Crystals of space group Cmmm that contain boron: mean nearest-neighbour distance, maximum zone-centre phonon frequency without LO shift and density

This table holds calculated mean nearest-neighbour distance, maximum zone-centre phonon frequency without LO shift and density for 10 crystals of space group Cmmm that contain boron. The method is PET-OMat-S, and the program is UPET.

```
crystal    mean nearest-neighbour distance (Å)  max. phonon at Γ, no LO shift (cm⁻¹)  density (g/cm³)
Mn2InB2                                  2.090                                881.96            7.737
AlInFe4B4                                2.034                                920.71            6.924
AlRe2B2                                  2.129                                739.05           12.992
CdCo4PbB4                                2.097                                896.41            8.892
Sc2InBN4                                 2.042                                680.09            5.182
CdFe4PbB4                                2.125                                890.03            8.646
AlInCo4B4                                2.027                                929.88            7.184
CdOs4PbB4                                2.214                                720.09           14.377
AlMo2B2                                  2.133                                726.93            7.199
Mg3FeB8                                  1.957                                875.52            3.338
```

Of all entries, CdOs4PbB4 has the highest density (14.377 g/cm³) and Mg3FeB8 the lowest (3.338 g/cm³). A larger mean nearest-neighbour distance tends to go with a higher density.

AlMo2B2 and CdCo4PbB4 break the pattern. The mean nearest-neighbour distance of AlMo2B2 is larger (2.133 Å against 2.097 Å), but its density is lower (7.199 g/cm³ against 8.892 g/cm³). With almost equal mean nearest-neighbour distances, 2.129 Å and 2.133 Å, AlRe2B2 and AlMo2B2 still differ clearly in density: 12.992 g/cm³ against 7.199 g/cm³.